For each of 15 chromium-doped crystals, the table shows the substitution energy and change in volume per atom. These figures were computed with r2SCAN+rVV10, using the unnamed plane-wave code.

```
crystal	crystal structure	defect	substitution energy (eV)	change in volume (%)
NiMoO4	P2/c	Cr-doped, cell of 24 atoms	-2.22	-0.28
Nb4WMo3	P4/mmm	Cr-doped, cell of 32 atoms	0.79	-0.68
TiN	rock salt	Cr-doped, cell of 32 atoms	2.54	-0.35
ZrSiO4	I4_1/amd	Cr-doped, cell of 48 atoms	3.63	1.04
Pt2Bi2O7	Fd-3m	Cr-doped, cell of 44 atoms	-4.35	-1.01
W2C	P-31m	Cr-doped, cell of 27 atoms	0.22	-1.06
SiC	P6_3mc	Cr-doped, cell of 48 atoms	2.49	0.59
Cu2ZnSnS4	I-42m	Cr-doped, cell of 40 atoms	0.75	0.37
Ge2Sb2Te5	P-3m1	Cr-doped, cell of 36 atoms	-0.64	-1.48
MoN	WC type	Cr-doped, cell of 36 atoms	-0.55	-0.46
WMo3Te7Se	P3m1	Cr-doped, cell of 48 atoms	1.04	-0.28
RuMo	WC type	Cr-doped, cell of 36 atoms	0.45	-0.71
MnSnO3	R-3	Cr-doped, cell of 40 atoms	-0.94	-2.37
V2H	C2/m	Cr-doped, cell of 36 atoms	0.44	-0.52
WSe2	P6_3/mmc	Cr-doped, cell of 24 atoms	0.69	-0.88
```

- The change in volume per atom is largest for Cr-doped ZrSiO4, at 1.04 %, and smallest for Cr-doped MnSnO3, at -2.37 %.
- The substitution energy mostly follows the change in volume per atom. A larger change in volume per atom usually comes with a higher substitution energy.
- Cr-doped NiMoO4 and Cr-doped WSe2 go against this. Although Cr-doped NiMoO4 has the larger change in volume per atom of the two (-0.28 % and -0.88 %), its substitution energy of -2.22 eV is lower than the 0.69 eV of Cr-doped WSe2.

These energies are for neutral defects. The pure elements serve as the source and sink of atoms.